For 6 crystals of two elements, we calculated the band gaps with PBEsol+U, using Elk 10.4.9, and gathered the results in the table. These calculations start from structures that had already been relaxed with another method, r2SCAN. The mean atomic mass is not a calculated result. It follows directly from each crystal's formula.

| crystal | band gap (eV) | mean atomic mass (u) |
|---|---|---|
| ZnS | 2.4 | 48.72 |
| CuI | 1.7 | 95.22 |
| CuCl | 1.4 | 49.50 |
| CuBr | 1.2 | 71.72 |
| CdS | 1.0 | 72.23 |
| HgS | 0.0 | 116.33 |

Here mean atomic mass and band gap pull in opposite directions. Where the mean atomic mass is higher, the band gap is usually smaller. Not every crystal fits. CuI has a mean atomic mass of 95.22 u and CuBr one of 71.72 u, so the mean atomic mass of CuI is higher. Yet the band gap of CuI is larger: 1.7 eV against 1.2 eV. Swap one element for the next one down its group and the band gap changes, but not always in the same direction: CuCl 1.4 eV, CuBr 1.2 eV, CuI 1.7 eV. ZnS has the largest band gap in the table, at 2.4 eV, and HgS the smallest, at 0.0 eV. The mean atomic mass barely differs between ZnS (48.72 u) and CuCl (49.50 u), but the band gap clearly does, at 2.4 eV and 1.4 eV.